Below are the surface energy and mean nearest-neighbour distance of 11 films with (11-20) faces, all calculated with MEAM using LAMMPS 22 Jul 2025.

| crystal | crystal structure | film | surface energy (J/m²) | mean nearest-neighbour distance (Å) |
|---|---|---|---|---|
| Rh(11-20) | hcp | 6.8 Å | 2.89 | 2.665 |
| Fe3Co2Ni(11-20) | P-3m1 | 6.0 Å | 2.23 | 2.425 |
| Co2Pd(11-20) | CdI2 type | 5.3 Å | 2.07 | 2.429 |
| Si5C3(11-20) | R3m | 4.8 Å | 2.04 | 1.825 |
| CoPd(11-20) | R-3m | 8.0 Å | 2.04 | 2.561 |
| CoNi(11-20) | R-3m | 3.7 Å | 2.00 | 2.384 |
| Ni2Pd(11-20) | P-3m1 | 6.6 Å | 1.72 | 2.471 |
| Cu2Pt(11-20) | P-3m1 | 4.0 Å | 1.68 | 2.480 |
| NiPd(11-20) | WC type | 4.1 Å | 1.56 | 2.468 |
| NiCu3(11-20) | R-3m | 5.0 Å | 1.51 | 2.439 |
| Li5Mg(11-20) | P-6m2 | 7.7 Å | 0.48 | 2.953 |

Of the crystals in the table, Rh(11-20) has the highest surface energy, at 2.89 J/m², and Li5Mg(11-20) has the lowest surface energy, at 0.48 J/m². Across the table, the surface energy and the mean nearest-neighbour distance vary without a clear pattern between them. For Co2Pd(11-20) the mean nearest-neighbour distance is 2.429 Å and for Si5C3(11-20) it is 1.825 Å, a clear difference, even though their surface energy values, 2.07 J/m² and 2.04 J/m², are nearly the same.